## Calculated band gaps of crystals that contain aluminium

The table below lists the band gaps of 16 crystals that contain aluminium, calculated with AM05 in Quantum ESPRESSO. The crystal structures were relaxed beforehand with PBEsol, a different method from the one used for these values. No calculation was needed for the mean atomic mass, which is given by the formula.

```
crystal,band gap (eV),mean atomic mass (u)
ScAlGa2O6 (R3),4.0,30.74
Al4Ni3 (C2/m),0.0,40.57
Al2GaN3 (Immm),2.6,27.62
Al2GaInP4 (Pmm2),1.5,45.30
Al4Ni3Cu (P4/mmm),0.0,43.44
LiAlO2 (R-3m),6.4,16.48
Al4Ni3Pd (P4/mmm),0.0,48.80
YAlO3 (Imma),4.4,32.78
Hf5AlSiC3 (R3m),0.0,98.36
Al3In2N5 (R3m),1.0,38.06
Al2AsP (Pmn2_1),1.3,39.96
YAl2GaO6 (R32),2.7,30.86
Al2GaB3N6 (P31m),3.9,20.01
Sc5Al2InN8 (Cmm2),0.9,31.60
TaAlC2 (P3m1),0.0,57.99
Al2InAuP4 (Pmm2),0.0,61.21
```

Splitting the table helps here: 4 crystals contain oxygen, with a mean band gap of 4.4 eV, while the other crystals average 0.9 eV. In most cases, the crystal with the higher mean atomic mass has the smaller band gap. An example that does not fit is YAlO3, whose mean atomic mass (32.78 u) is higher than that of Al2GaN3 (27.62 u), although its band gap (4.4 eV) is larger than that of Al2GaN3 (2.6 eV).